Calculated work function and surface energy of films that contain barium

In this round I calculated work function and surface energy for 7 films that contain barium using VASP with r2SCAN, and I list the values here.

| crystal | crystal structure | film | work function (eV) | surface energy (J/m²) |
|---|---|---|---|---|
| BaIr2B2(101) | I4/mmm | 7.4 Å | 4.23 | 1.445 |
| BaPt4Si4(001) | I4/m | 4.6 Å | 4.85 | 1.064 |
| BaAu5(10-10) | P6/mmm | 8.0 Å | 4.38 | 1.018 |
| BaMgAgGe2(100) | I-4m2 | 4.5 Å | 2.76 | 0.830 |
| BaSi2(001) | P4_332 | 11.7 Å | 3.00 | 0.791 |
| BaSi(100) | Cmcm | 4.9 Å | 2.35 | 0.731 |
| Ba6NO3F2(010) | C2/m | 11.7 Å | 2.39 | 0.412 |

I find the largest work function for BaPt4Si4(001), at 4.85 eV, and the smallest work function for BaSi(100), at 2.35 eV. I see a general tendency for a higher surface energy to go with a larger work function. The trend does not hold for BaIr2B2(101) and BaPt4Si4(001). Although the surface energy of BaIr2B2(101) is higher (1.445 J/m² compared with 1.064 J/m²), its work function of 4.23 eV is smaller than the 4.85 eV of BaPt4Si4(001).